## Films that contain silicon: ionisation energy and band gap

The following table gives the ionisation energy and band gap of 15 films that contain silicon. The values are results of LDA calculations carried out in VASP 6.6.1. No relaxation was performed at this stage. The structures had already been relaxed with PBE.

```
crystal         crystal structure              film  ionisation energy (eV)  band gap (eV)
Si2GeC(100)                Pmn2_1             6.9 Å                     5.0            0.3
SiGe2Pb(100)               Pmn2_1             4.2 Å                     4.6            0.4
HfSiC2(11-20)                 R3m             8.3 Å                     4.1            0.7
TiSi3C4(11-20)               P3m1             7.8 Å                     5.0            0.7
SiGe2(100)                 Pmn2_1   8.0 Å, H-capped                     4.7            1.1
Si2Ge(11-20)                 P3m1   7.9 Å, H-capped                     4.8            1.2
Si3N4(0001)                P6_3/m             4.4 Å                     6.1            1.2
SiGe3(10-10)               P6_3mc   3.5 Å, H-capped                     5.0            1.5
SiC(110)              zinc blende  15.5 Å, H-capped                     5.2            1.6
TaSi2BiO8(100)              I-4m2            10.3 Å                     6.9            2.3
MgSiN2(100)                Pna2_1             5.3 Å                     5.1            2.3
Si2GeSn(11-20)               P3m1   4.1 Å, H-capped                     5.6            2.6
MgSiO3(11-20)                 R3c             7.3 Å                     7.0            3.4
HfSiO4(110)                 F-43m             5.9 Å                     8.0            4.4
SiO2(100)                P4_32_12             5.1 Å                     8.9            5.4
```

Sorting the table by band gap shows the ionisation energy increasing for the most part. A departure from this is found for SiGe2(100) and Si2GeC(100). Although the band gap of SiGe2(100) is larger (1.1 eV versus 0.3 eV), its ionisation energy is lower (4.7 eV versus 5.0 eV). The same holds for MgSiN2(100) relative to Si3N4(0001). Its band gap is larger (2.3 eV against 1.2 eV), while its ionisation energy is lower (5.1 eV against 6.1 eV). SiO2(100) shows the highest ionisation energy in the table (8.9 eV), HfSiC2(11-20) the lowest (4.1 eV).